Calculated density, band gap and mean nearest-neighbour distance for crystals of space group Pmc2_1 that contain sulfur

The 7 crystals of space group Pmc2_1 that contain sulfur in this table are compared by density, band gap and mean nearest-neighbour distance. The calculations used rev-vdW-DF2 and were run in CP2K 2026.2.

| crystal | density (g/cm³) | band gap (eV) | mean nearest-neighbour distance (Å) |
|---|---|---|---|
| Li2TaNbS6 | 4.026 | 0.463 | 2.4099 |
| GeSnS2 | 4.500 | 1.016 | 2.5244 |
| TaNbCu2S6 | 5.042 | 0.259 | 2.2968 |
| TaNbAg2S6 | 5.108 | 0.341 | 2.3942 |
| Sn2SeS | 5.280 | 0.775 | 2.7264 |
| Mo2SeS3 | 5.379 | 0.833 | 2.4435 |
| WMoTe3S | 7.750 | 0.668 | 2.5946 |

The mean nearest-neighbour distance is largest for Sn2SeS (2.7264 Å) and smallest for TaNbCu2S6 (2.2968 Å). As a rule, a larger mean nearest-neighbour distance goes with a larger band gap, though not in every case. The tendency does not hold for Sn2SeS and GeSnS2. The mean nearest-neighbour distance of Sn2SeS, 2.7264 Å, is larger than that of GeSnS2, 2.5244 Å, but its band gap, 0.775 eV, is smaller than the 1.016 eV of GeSnS2. Calculations of this kind do not show whether all of these crystals can be made. Some of them exist only on paper.